The following table gives the density and lattice parameter b of 8 crystals of space group C222. The values are results of rSCAN calculations carried out in VASP.

```
crystal,density (g/cm³),b (Å)
WMo2Si6,7.53,7.9433
Si2CO6,2.64,8.0896
Ta2NbGe6,10.19,8.6239
Ta2NbAl6,6.82,8.7156
TiSi2O6,2.37,9.4092
Si2SnO6,3.11,9.5391
HfTiV2O8,5.41,9.7313
AuPdSn8,8.41,11.6269
```

- The highest density belongs to Ta2NbGe6 (10.19 g/cm³) and the lowest to TiSi2O6 (2.37 g/cm³).
- As far as this table goes, the lattice parameter b does not follow the density in any clear way.
- A mean density of 3.38 g/cm³ is found for the 4 crystals that contain oxygen, and of 8.24 g/cm³ for the rest.